This table collects calculated band gaps for 11 crystals of three elements. The calculations were carried out in GPAW 26.7.0 with PBE+D3(BJ). The geometries come from an earlier relaxation with PBE. Unlike the other columns, the mean atomic mass comes straight from the formula rather than from the calculations.

```
crystal    structure  mean atomic mass (u)  band gap (eV)
Al5Ga3N8         P-4                  28.5           3.06
Hg2AsCl         P3m1                 127.9           0.00
GaAlN2          Ima2                  31.2           2.69
Hg3TeSe2        Imm2                 147.9           0.00
GaIn3O6           R3                  51.0           1.15
Sb4Te3Se3       C2/m                 110.7           0.22
Al2InN3        P-3m1                  35.1           2.33
AlGa2As3        P3m1                  65.2           0.57
GaIn2P3         P3m1                  65.4           0.43
In2SbP            Cm                  95.6           0.00
Al2SbP            Cm                  51.7           0.86
```

Crystals whose mean atomic mass is higher mostly turn out to have a smaller band gap. Sb4Te3Se3 goes against this. Its mean atomic mass is higher than that of In2SbP (110.7 u against 95.6 u), yet its band gap is larger (0.22 eV against 0.00 eV). The mean band gap is 2.69 eV for the 3 crystals that contain nitrogen and 0.40 eV for all the others.